# Results for films with (110) faces: surface energy, net spin moment per atom and density of states near the Fermi level

Calculations with PBEsol in GPAW provided the surface energy, net spin moment per atom and density of states near the Fermi level of 8 films with (110) faces, which are listed in the table below.

\begin{tabular}{lrrrrr}
\hline
crystal & crystal structure & film & surface energy (J/m²) & net moment per atom (μB) & DOS within 0.2 eV of the Fermi level (states/eV per atom) \\
\hline
VPtSi(110) & half-Heusler & 8.1 Å & 1.93 & 0.315 & 0.80 \\
FeCo2NiB2(110) & Fmm2 & 7.2 Å & 2.83 & 0.755 & 0.91 \\
MnAl2Cu(110) & P4/mmm & 4.0 Å & 1.70 & 0.771 & 0.59 \\
MnNiSb(110) & half-Heusler & 6.2 Å & 1.45 & 1.319 & 0.40 \\
Mn2AlAu(110) & Pmmm & 9.0 Å & 1.52 & 1.663 & 0.85 \\
Co(110) & fcc & 4.9 Å & 2.90 & 1.708 & 1.15 \\
GaFe3(110) & Fm-3m & 6.0 Å & 2.25 & 1.740 & 0.93 \\
Mn2PdPt(110) & Pmmm & 8.9 Å & 1.61 & 2.205 & 0.47 \\
\hline
\end{tabular}

The density of states near the Fermi level and the net spin moment per atom show no clear relation in this table. The net spin moment per atom ranges from 0.315 μB for VPtSi(110) to 2.205 μB for Mn2PdPt(110).